# Crystals of space group P6/mmm: calculated minimum optical phonon frequency and density

We calculated minimum optical phonon frequency and density for 15 crystals of space group P6/mmm. The method was LDA, and the program was VASP 6.6.1.

```
crystal,min. optical phonon at Γ (cm⁻¹),density (g/cm³)
Cs2Zn3TeN2,-48.59,4.62
Cs2Zn3SeN2,-47.90,4.32
In2Ni3Au,28.82,10.53
BaAu5,50.88,14.89
RbC8,62.70,2.60
SrPd5,65.01,9.76
BaLi5,70.78,1.79
SrGa2,76.49,5.23
TiCu2,80.23,7.83
Cu2Mo,84.94,10.04
TaCu2,111.18,13.11
AlB2,301.92,3.24
MgB2,347.67,2.75
NbB2,437.02,7.08
HfB2,457.13,11.59
```

No clear pattern links the minimum optical phonon frequency to the density in this set. The mean density is 10.33 g/cm³ among the 3 crystals that contain copper. It is 6.53 g/cm³ among the others. Of all entries, BaAu5 has the highest density (14.89 g/cm³). BaLi5 has the lowest (1.79 g/cm³). LDA usually gives volumes slightly smaller than measured. Densities are therefore slightly too high. The table lists imaginary phonon frequencies as negative numbers. Any such value means this form of the structure is not stable.